The 12 crystals that contain iridium in the table are listed with their minimum optical phonon frequency, elastic constant C44 and Debye temperature. These were obtained from calculations with SevenNet-l3i5 in SevenNet.

| crystal | min. optical phonon at Γ (cm⁻¹) | C44 (GPa) | elastic Debye temperature (K) |
|---|---|---|---|
| IrRu5 (R32) | 98.3 | 95.5 | 361.55 |
| Al3NiIrRu (P4mm) | 78.3 | 57.5 | 363.88 |
| TaCuIr2 (P4/mmm) | 87.2 | 89.8 | 286.35 |
| Al3NiPtIr (P4mm) | 38.6 | 51.0 | 224.59 |
| CoNiIrSi6 (I4mm) | 90.8 | 48.0 | 322.26 |
| Zr3Al3PdIr2 (P-62m) | 68.7 | 31.8 | 222.09 |
| GaIrO4 (I4_1md) | 124.2 | 91.7 | 470.93 |
| PtRhIr2 (I4/mmm) | 96.3 | 127.7 | 307.66 |
| IrPb (P6/mmm) | 22.6 | 16.6 | 165.25 |
| Co2IrSi6 (P-3m1) | 64.4 | 29.5 | 245.93 |
| AlAgPtIr (P4mm) | 65.1 | 37.3 | 237.10 |
| VFeIrGe (F-43m) | 82.8 | 79.9 | 292.20 |

A higher minimum optical phonon frequency generally goes with a higher elastic constant C44. An exception: Zr3Al3PdIr2, with a higher minimum optical phonon frequency than Al3NiPtIr (68.7 cm⁻¹ against 38.6 cm⁻¹), has an elastic constant C44 of 31.8 GPa, which is lower than the 51.0 GPa of Al3NiPtIr. Another counterexample: the minimum optical phonon frequency is higher for CoNiIrSi6 (90.8 cm⁻¹) than for Al3NiIrRu (78.3 cm⁻¹), whereas the elastic constant C44 is lower for CoNiIrSi6 (48.0 GPa) than for Al3NiIrRu (57.5 GPa). The minimum optical phonon frequency ranges from 22.6 cm⁻¹ for IrPb to 124.2 cm⁻¹ for GaIrO4.